### Crystals that contain bismuth compared by minimum direct gap and density

Using VASP 6.6.1 at the r2SCAN level, we computed the minimum direct gap and density of 9 crystals that contain bismuth. The table collects these results. Mind that the mean atomic mass was not calculated in the same sense as the other columns: it is fixed by the chemical formula.

```
crystal     structure  minimum direct gap (eV)  density (g/cm³)  mean atomic mass (u)
B2BiAs          P-4m2                      0.9             7.51                  76.4
ScAl2BiO6          R3                      3.5             6.46                  40.4
La2AlBiO6       P-6m2                      3.1             6.42                  61.0
NaBiTe2          R-3m                      1.7             6.14                 121.8
Na3BiO4          P2/c                      1.6             5.49                  42.7
Tl2AgBiCl6      Fm-3m                      2.5             5.14                  93.8
CuBiCl4          R-3m                      1.0             4.78                  69.1
K4ZnBi2        C222_1                      0.9             3.70                  91.4
Rb3BiCl6        Fm-3m                      4.4             2.95                  67.8
```

We looked for a link between the mean atomic mass and the density in this table and found none that is clear.

A calculation like this cannot show that a crystal can be made, and some of the crystals listed have so far existed only on paper.